**Computed transverse speed of sound, elastic constant C44 and band gap in crystals that contain chlorine**

I ran GFN1-xTB calculations in tblite for 9 crystals that contain chlorine. The table gives the resulting transverse speed of sound, elastic constant C44 and band gap for each of them.

```
crystal             transverse speed of sound (km/s)  C44 (GPa)  band gap (eV)
AgCl (rock salt)                               1.276        2.4            1.9
LiAg3Cl4 (P-43m)                               1.134        7.3            3.1
Ag3AuCl4 (P-43m)                               1.046        7.5            1.9
CuCl (wurtzite)                                1.770       10.6            1.8
Cu3AuCl4 (I4/mmm)                              1.584       11.3            0.0
Ag2ICl (R-3m)                                  1.406       17.7            1.5
CuCl (zinc blende)                             1.794       18.2            1.8
Cu4Br3Cl (Pm-3m)                               2.000       18.6            1.3
Cu2ICl (R-3m)                                  2.050       25.0            1.0
```

The highest transverse speed of sound in the table belongs to Cu2ICl (2.050 km/s), the lowest to Ag3AuCl4 (1.046 km/s). I see a tendency for elastic constant C44 and transverse speed of sound to go up together, with some exceptions. There are exceptions, such as Ag3AuCl4 and AgCl: Ag3AuCl4 has the higher elastic constant C44 (7.5 GPa against 2.4 GPa), yet its transverse speed of sound is lower (1.046 km/s against 1.276 km/s). If I take only the 5 crystals that contain copper, the mean transverse speed of sound is 1.840 km/s. Without them it is 1.216 km/s.